For 13 crystals of three elements, the mean nearest-neighbour distance, formation energy and density were calculated with SevenNet-0+D3(BJ) in SevenNet, and the results are collected below. The column with the mean atomic mass comes from the formula of each crystal, not from the calculations.

```
crystal   structure  mean nearest-neighbour distance (Å)  formation energy (eV/atom)  mean atomic mass (u)  density (g/cm³)
Ca4SiGe      P4/mmm                                 3.06                      -0.555                    44              2.4
Cs2PtI6       Fm-3m                                 2.99                      -1.152                   136              5.6
Ba4PbO5      I4/mmm                                 2.67                      -2.354                    84              6.7
GaAlSb2          Cm                                 2.66                      -0.094                    85              4.9
CuAgI2        P-4m2                                 2.65                      -0.351                   106              5.9
In2SeS        P-3m1                                 2.60                      -0.546                    85              5.1
WMoSe4         Amm2                                 2.53                      -0.697                    99              8.2
Ga4TeSe3       P2/m                                 2.47                      -0.509                    80              5.2
Y2Zr2O7       Fd-3m                                 2.15                      -3.508                    43              5.4
AlGaO3          R3c                                 1.89                      -2.538                    29              5.2
SiGeO4       P2_1/c                                 1.79                      -2.242                    27              5.2
SbAsO4       P2_1/m                                 1.77                      -1.327                    43              4.8
Li2Si2O5       Ccc2                                 1.69                      -2.711                    17              2.4
```

- The largest mean nearest-neighbour distance belongs to Ca4SiGe (3.06 Å) and the smallest to Li2Si2O5 (1.69 Å).
- The mean atomic mass and the mean nearest-neighbour distance largely go together: a higher mean atomic mass usually comes with a larger mean nearest-neighbour distance.
- Not every pair fits, however. Compared with Ca4SiGe, WMoSe4 has the higher mean atomic mass, 99 u against 44 u, and still its mean nearest-neighbour distance of 2.53 Å is smaller than the 3.06 Å of Ca4SiGe.